For 11 point defects in crystals that contain oxygen, the maximum shift of a host atom, outward shift of the neighbours and defect formation energy were calculated with SevenNet-0+D3(BJ), using SevenNet, and are given in the following table.

```
crystal     crystal structure                                                                                        defect  max. shift of a host atom (Å)  mean outward shift of neighbours (Å)  defect formation energy (eV)
Mg3ZnO4                 Pm-3m                                                                  Mg vacancy, cell of 31 atoms                            0.1                                  0.11                           7.7
SiGeO4                     Pc                                                           Si-on-Ge antisite, cell of 24 atoms                            0.2                                 −0.13                          −3.5
BaZrO3                 I4/mcm                                                                  Zr vacancy, cell of 29 atoms                            0.2                                  0.06                          16.0
SnSiO4                   Cmmm  O vacancy (next to 1 Si and 2 Sn), +1.5% biaxial strain in the (001) plane, cell of 23 atoms                            0.2                                 −0.11                           4.4
YAuO2                P6_3/mmc                                                                   Y vacancy, cell of 31 atoms                            0.2                                  0.25                          10.3
RbBe2BO3F2                R32                                                                  Be vacancy, cell of 35 atoms                            0.4                                  0.19                           9.2
AlBiO3                    R3c                                                           Al-on-Bi antisite, cell of 40 atoms                            0.5                                 −0.28                          −2.1
Te6Br2O11                Cmcm                                                     O vacancy (site 1 of 4), cell of 37 atoms                            0.5                                  0.48                           2.4
HfSnO4                     Cm                                                    Sn vacancy (site 2 of 2), cell of 35 atoms                            0.6                                  0.04                          11.1
ZrTiPb2O6                Amm2                                                                  Pb vacancy, cell of 29 atoms                            0.9                                  0.21                           4.1
BaSn2PbO6                Amm2                                                                  Sn vacancy, cell of 29 atoms                            0.9                                  0.19                           7.3
```

No systematic dependence of the outward shift of the neighbours on the defect formation energy can be discerned among the crystals listed. The defect formation energy ranges from −3.5 eV for the Si-on-Ge antisite in SiGeO4 to 16.0 eV for the Zr vacancy in BaZrO3.